For 6 films with (100) faces we have calculated the work function, mean nearest-neighbour distance, density of states near the Fermi level and surface energy with PBEsol, using VASP 6.6.1, and the results are collected in the following table.

```
crystal         crystal structure    film  work function (eV)  mean nearest-neighbour distance (Å)  DOS within 0.2 eV of the Fermi level (states/eV per atom)  surface energy (J/m²)
Cu3Ge(100)                   Pmmn   4.2 Å                 4.8                                2.560                                                      0.402                   1.17
Ni6Pt(100)                   C2/m  10.0 Å                 4.8                                2.429                                                      1.682                   2.70
ZrHfAs4(100)               Pmn2_1   5.5 Å                 4.6                                2.678                                                      0.438                   1.46
Al4CuRh(100)                 I422  12.0 Å                 4.3                                2.492                                                      0.433                   1.73
Ti2Mo2CN3(100)               Imm2   5.7 Å                 3.8                                2.015                                                      0.388                   2.63
Zr2InNi2(100)              P4/mbm  10.7 Å                 3.7                                2.576                                                      0.916                   2.13
```

On the whole, crystals with a larger mean nearest-neighbour distance tend to have a lower surface energy, although the trend is not without exceptions. The tendency does not hold for Ni6Pt(100) and Ti2Mo2CN3(100). With a larger mean nearest-neighbour distance (2.429 Å against 2.015 Å), Ni6Pt(100) still has a higher surface energy (2.70 J/m² against 2.63 J/m²). With 2.560 Å and 2.576 Å, Cu3Ge(100) and Zr2InNi2(100) hardly differ in mean nearest-neighbour distance, and yet the surface energy of Cu3Ge(100), 1.17 J/m², is clearly distinct from that of Zr2InNi2(100), 2.13 J/m².